## Films with (100) faces, computed mean nearest-neighbour distance, work function and density of states near the Fermi level

Calculated mean nearest-neighbour distance, work function and density of states near the Fermi level for 6 films with (100) faces follow. Method: r2SCAN, program: unnamed code.

```
crystal          crystal structure                    film  mean nearest-neighbour distance (Å)  work function (eV)  DOS within 0.2 eV of the Fermi level (states/eV per atom)
LaMg2Zn2(100)                    –  9 Å, La at the surface                                2.733                 3.3                                                       0.76
LaMg4ScZn4(100)                  –  9 Å, Sc at the surface                                2.692                 3.6                                                       0.67
ThAu2Si2(100)               I4/mmm                   8.6 Å                                2.609                 4.4                                                       0.46
ThPt2B2C(100)               I4/mmm                   7.6 Å                                1.904                 4.4                                                       0.65
Al4CoNiRu2(100)             I4/mmm                   6.2 Å                                2.480                 4.9                                                       0.64
RuB2(100)                     Pmmn                  14.3 Å                                1.906                 5.0                                                       0.24
```

Work function ranges from 3.3 eV for LaMg2Zn2(100) to 5.0 eV for RuB2(100). In most pairs of crystals, the one with the larger work function has the lower density of states near the Fermi level. Compare Al4CoNiRu2(100) and ThAu2Si2(100): work function is 4.9 eV and 4.4 eV, density of states near the Fermi level is 0.64 states/eV per atom and 0.46 states/eV per atom. So Al4CoNiRu2(100) has the larger work function but the higher density of states near the Fermi level.